**Crystals that contain tellurium: densities**

The table contains 11 crystals that contain tellurium together with their densities, which were calculated with r2SCAN+D3(BJ) in VASP 6.6.1. Unlike the other columns, the mean atomic mass did not come from the calculations, since it follows from the formula alone.

```
crystal       structure  density (g/cm³)  mean atomic mass (u)
PbTe          CsCl type              8.9                167.40
PbTe          rock salt              8.1                167.40
HgTe        zinc blende              7.8                164.09
MoTe2            P2_1/m              7.6                117.05
NdTe          rock salt              6.9                135.92
SnTe          rock salt              6.5                123.16
Ge2Sb2Te5         P-3m1              6.4                114.09
TiTe2         CdI2 type              6.2                101.02
Te2Br      antifluorite              5.8                111.70
BeTe        zinc blende              5.1                 68.31
SnTe        zinc blende              4.5                123.16
```

Crystals with a higher mean atomic mass tended to have a higher density as well. An exception to this was SnTe (zinc blende): its mean atomic mass (123.16 u) was higher than that of TiTe2 (101.02 u), but its density (4.5 g/cm³) was lower than that of TiTe2 (6.2 g/cm³). SnTe (zinc blende) was the less dense of the two despite its heavier atoms. This was because its volume per atom, 45.4 Å³, was larger than that of TiTe2, 27.0 Å³. PbTe (CsCl type) came out with the highest density, 8.9 g/cm³, and SnTe (zinc blende) with the lowest density, 4.5 g/cm³.